Formation energy and volume per atom of crystals of space group P4/mmm

The following table collects calculated values of the formation energy and volume per atom for 10 crystals of space group P4/mmm. Each value was obtained with MACE-MPA-0, as implemented in MACE.

\begin{tabular}{lrr}
\hline
crystal & formation energy (eV/atom) & volume per atom (Å³) \\
\hline
Ce2TiAlO6 & -3.272 & 11.482 \\
MgScNO & -2.327 & 10.806 \\
NaGaO2 & -1.489 & 10.319 \\
NaLuBiI & -0.858 & 31.578 \\
GeSnTe2 & -0.182 & 29.912 \\
Hf2VNi & -0.166 & 17.044 \\
Fe6CoNi5 & -0.031 & 11.424 \\
AlCu2Mo & -0.008 & 13.259 \\
MnFe & 0.043 & 10.765 \\
FeMo & 0.182 & 13.573 \\
\hline
\end{tabular}

There is no discernible relation between the formation energy and the volume per atom in these data. The formation energy ranges from -3.272 eV/atom for Ce2TiAlO6 to 0.182 eV/atom for FeMo. The 3 crystals that contain oxygen have a mean formation energy of -2.363 eV/atom. For the others, the mean is -0.146 eV/atom.